Minimum direct gap, effective hole mass and volume per atom calculated for crystals of three elements

Using VASP, the minimum direct gap, effective hole mass and volume per atom of the 19 crystals of three elements collected in this table were computed with SCAN.

| crystal | minimum direct gap (eV) | hole mass (mₑ) | volume per atom (Å³) |
|---|---|---|---|
| ScAlN2 (P4/mmm) | 1.121 | 0.3 | 10.03 |
| NaLiO (P6_3/mmc) | 4.010 | 1.6 | 10.20 |
| Na2PtF6 (P-3m1) | 3.048 | 3.2 | 11.98 |
| YAlN2 (P4/mmm) | 0.845 | 0.3 | 12.05 |
| HfGeO3 (P4mm) | 2.711 | 0.7 | 13.44 |
| GaB3P4 (P-43m) | 0.715 | 0.3 | 13.56 |
| HfSnO3 (P4mm) | 2.439 | 0.5 | 13.85 |
| CaCN2 (R-3m) | 4.732 | 0.9 | 14.36 |
| CaMgC4 (Cmmm) | 2.971 | 1.4 | 15.05 |
| Nb2Pb4O9 (P-3m1) | 2.863 | 1.5 | 15.83 |
| BaMgC4 (Cmmm) | 2.622 | 1.3 | 19.49 |
| AlInS3 (Cm) | 2.142 | 1.3 | 20.96 |
| Au3AsSe3 (R3c) | 1.487 | 1.1 | 23.78 |
| NaReS4 (I4_1/amd) | 0.467 | 0.6 | 27.64 |
| NbAg3Se4 (P-43m) | 1.932 | 0.6 | 28.97 |
| Al3GaSb4 (P-4m2) | 1.037 | 0.1 | 29.22 |
| CsAu3S2 (P-3m1) | 2.413 | 0.6 | 29.33 |
| InAlSb2 (P-4m2) | 0.684 | 0.1 | 31.85 |
| InAlSb2 (P3m1) | 0.550 | 0.1 | 31.93 |

On average, crystals that contain sodium (3 of them) show an effective hole mass of 1.8 mₑ, and the others one of 0.7 mₑ. Crystals with a larger minimum direct gap tend to have a larger effective hole mass as well. An exception is Al3GaSb4: its minimum direct gap (1.037 eV) is larger than that of NaReS4 (0.467 eV), yet its effective hole mass, 0.1 mₑ, is smaller than that of NaReS4 (0.6 mₑ). Another exception concerns HfSnO3 and Au3AsSe3: HfSnO3 has the larger minimum direct gap of the two (2.439 eV versus 1.487 eV), yet its effective hole mass (0.5 mₑ) is smaller than that of Au3AsSe3 (1.1 mₑ).